The maximum zone-centre phonon frequency without LO shift and Young's modulus of crystals that contain zinc

We report the calculated maximum zone-centre phonon frequency without LO shift and Young's modulus of 13 crystals that contain zinc. All values come from PET-OMat-S runs in UPET.

| crystal | max. phonon at Γ, no LO shift (cm⁻¹) | Young's modulus (GPa) |
|---|---|---|
| Zn3Al5Au4 (P-42m) | 286.87 | 23 |
| ZnCo3N (Pm-3m) | 584.19 | 246 |
| ZnSiSbP (Pmm2) | 389.47 | 81 |
| ZnCr2Te4 (spinel) | 244.16 | 57 |
| Mg3Zn3Cd2Te8 (Cmm2) | 272.43 | 40 |
| ZnInAsTe (R3m) | 213.17 | 59 |
| ZnAl2FeNi2 (Pm) | 359.84 | 174 |
| MnZnO2 (Pmc2_1) | 490.91 | 92 |
| ZnBe4Pd (F-43m) | 766.06 | 259 |
| MgZn2SeS2 (I-4m2) | 349.86 | 68 |
| Y2Zn4CoPb4 (Pmm2) | 186.60 | 63 |
| Zn5NiO6 (P3m1) | 533.56 | 94 |
| Zn2TeSe (P3m1) | 196.39 | 59 |

- At the extremes of Young's modulus lie ZnBe4Pd, with 259 GPa, and Zn3Al5Au4, with 23 GPa.
- A higher maximum zone-centre phonon frequency without LO shift mostly goes with a higher Young's modulus.
- Compared with Y2Zn4CoPb4, Zn3Al5Au4 has a higher maximum zone-centre phonon frequency without LO shift, 286.87 cm⁻¹ against 186.60 cm⁻¹, and nevertheless a lower Young's modulus, 23 GPa against 63 GPa.
- Crystals that contain tellurium, 4 in number, average 54 GPa in Young's modulus, while the rest average 122 GPa.